The table below covers 20 elemental crystals and gives the elastic constant C44, shear modulus and entropy at 298 K of each. PET-OMAD-S calculations in UPET supply every value.

| crystal | structure | C44 (GPa) | shear modulus (GPa) | entropy at 298 K (J/(K·mol of atoms)) |
|---|---|---|---|---|
| Mn | fcc | 145.66 | 79.5 | 30 |
| P | R-3m | 93.81 | 76.0 | 21 |
| Cu | fcc | 83.77 | 51.6 | 32 |
| Si | diamond | 62.44 | 50.7 | 20 |
| Hf | fcc | 56.91 | 29.9 | 51 |
| Si | I4_1/amd | 56.48 | 46.3 | 26 |
| Pt | fcc | 53.58 | 39.4 | 40 |
| Ge | diamond | 49.06 | 39.4 | 33 |
| Sb | R-3m | 31.48 | 25.1 | 45 |
| Ta | bcc | 29.54 | 25.8 | 43 |
| Sn | diamond | 24.65 | 18.4 | 45 |
| Au | fcc | 22.59 | 17.3 | 49 |
| Lu | hcp | 22.01 | 27.2 | 49 |
| Mg | hcp | 18.27 | 19.6 | 31 |
| Au | P6_3/mmc | 17.99 | 21.7 | 49 |
| Bi | R-3m | 16.78 | 14.4 | 55 |
| Ca | fcc | 14.99 | 8.3 | 42 |
| Pb | fcc | 12.57 | 8.1 | 65 |
| Sr | hcp | 5.99 | 6.2 | 54 |
| Na | hcp | 2.73 | 2.7 | 47 |

Crystals with a higher shear modulus mostly have a higher elastic constant C44 as well. Compare Au (P6_3/mmc) with Au (fcc): Au (P6_3/mmc) has a higher shear modulus (21.7 GPa against 17.3 GPa), and still its elastic constant C44 is lower (17.99 GPa against 22.59 GPa). A further exception involves Lu and Sb. Lu has the higher shear modulus (27.2 GPa against 25.1 GPa), but its elastic constant C44 is lower (22.01 GPa against 31.48 GPa). At 79.5 GPa, the shear modulus of Mn is the highest in the table. Na sits at the other end with 2.7 GPa.